Maximum gap near the Fermi level, distance to the site's neighbours and change in volume per atom of point defects in crystals that contain arsenic: Calculated Values

The table lists the maximum gap near the Fermi level, distance to the site's neighbours and change in volume per atom of 9 point defects in crystals that contain arsenic, calculated with PBEsol in VASP 6.6.1.

```
crystal,crystal structure,defect,max. gap near the Fermi level (eV),mean distance to neighbours (Å),change in volume (%)
AlGa5As2P4,P3m1,20% Zn,0.663,2.3678,-0.54
Al2In3As5,Imm2,"Mg-doped, cell of 30 atoms",0.380,2.5711,-0.49
AlGa2As3,P3m1,"Te-doped, cell of 24 atoms",0.494,2.7031,3.03
Ga3AsP2,P3m1,"Al-doped, cell of 24 atoms",1.193,2.3762,0.19
Al3Ga2As5,R3m,"Pb-doped, cell of 30 atoms",0.465,2.7509,2.86
B2SbAs,R3m,"P-doped, cell of 64 atoms",0.567,2.0322,-0.46
AlGa2SbAs2,Imm2,"In-doped, cell of 30 atoms",0.338,2.6318,1.41
Ga4InAs5,I-4,25% Be,0.926,2.2496,-5.92
Ga6AsP5,Pm,8.33% Ge,0.543,2.3942,0.56
```

The change in volume per atom ranges from -5.92 % for Ga4InAs5 with 25% Be to 3.03 % for Te-doped AlGa2As3. Crystals with a larger distance to the site's neighbours mostly have a larger change in volume per atom as well. The tendency fails for AlGa5As2P4 with 20% Zn and P-doped B2SbAs. Although AlGa5As2P4 with 20% Zn has the larger distance to the site's neighbours, 2.3678 Å against 2.0322 Å, its change in volume per atom of -0.54 % is smaller than the -0.46 % of P-doped B2SbAs. Split by whether they contain aluminium, the crystals differ in mean change in volume per atom: 1.25 % for those 5, -1.41 % for the others.